Birefringence, minimum optical phonon frequency, maximum zone-centre phonon frequency without LO shift and Young's modulus of crystals of space group R3m that contain oxygen

The table below lists the birefringence, minimum optical phonon frequency, maximum zone-centre phonon frequency without LO shift and Young's modulus of 17 crystals of space group R3m that contain oxygen. I calculate all values with PBEsol in VASP 6.6.1.

<table>
<tr><th>crystal</th><th>birefringence, extraordinary less ordinary index</th><th>min. optical phonon at Γ (cm⁻¹)</th><th>max. phonon at Γ, no LO shift (cm⁻¹)</th><th>Young's modulus (GPa)</th></tr>
<tr><td>TlNO3</td><td>-0.321</td><td>77.8</td><td>1337.60</td><td>14</td></tr>
<tr><td>CsNO3</td><td>-0.185</td><td>86.5</td><td>1372.97</td><td>13</td></tr>
<tr><td>ScAlO3</td><td>-0.112</td><td>205.6</td><td>668.36</td><td>252</td></tr>
<tr><td>AlGaO3</td><td>-0.096</td><td>176.0</td><td>769.24</td><td>265</td></tr>
<tr><td>MgAlInO4</td><td>-0.092</td><td>118.1</td><td>704.44</td><td>178</td></tr>
<tr><td>YAsO3</td><td>-0.090</td><td>128.9</td><td>729.99</td><td>59</td></tr>
<tr><td>HfGeO3</td><td>-0.089</td><td>161.0</td><td>655.43</td><td>130</td></tr>
<tr><td>HfSnO3</td><td>-0.083</td><td>120.3</td><td>598.16</td><td>151</td></tr>
<tr><td>MgScGaO4</td><td>-0.078</td><td>119.3</td><td>662.16</td><td>181</td></tr>
<tr><td>HfTiPb2O6</td><td>-0.072</td><td>-67.5</td><td>808.96</td><td>120</td></tr>
<tr><td>AlInO3</td><td>-0.068</td><td>179.9</td><td>647.58</td><td>231</td></tr>
<tr><td>YAlO3</td><td>-0.067</td><td>195.8</td><td>673.81</td><td>208</td></tr>
<tr><td>InAsO3</td><td>-0.060</td><td>112.5</td><td>737.54</td><td>64</td></tr>
<tr><td>ScInO3</td><td>-0.039</td><td>108.9</td><td>596.51</td><td>155</td></tr>
<tr><td>Al2O3</td><td>-0.037</td><td>225.7</td><td>847.52</td><td>290</td></tr>
<tr><td>VGa3O7</td><td>0.002</td><td>40.0</td><td>996.54</td><td>138</td></tr>
<tr><td>NaCNO</td><td>0.262</td><td>116.8</td><td>2267.47</td><td>15</td></tr>
</table>

On the whole, the minimum optical phonon frequency rises with the Young's modulus: where the Young's modulus is higher, the minimum optical phonon frequency tends to be higher too. Against this tendency, ScInO3 has a higher Young's modulus than YAsO3 (155 GPa against 59 GPa) and yet a lower minimum optical phonon frequency (108.9 cm⁻¹ against 128.9 cm⁻¹). Of the crystals in the table, 3 contain nitrogen. Their mean Young's modulus is 14 GPa, against 173 GPa for the others. Some frequencies in the table carry a minus sign. These are imaginary frequencies, and they show that the structure is not stable in this form.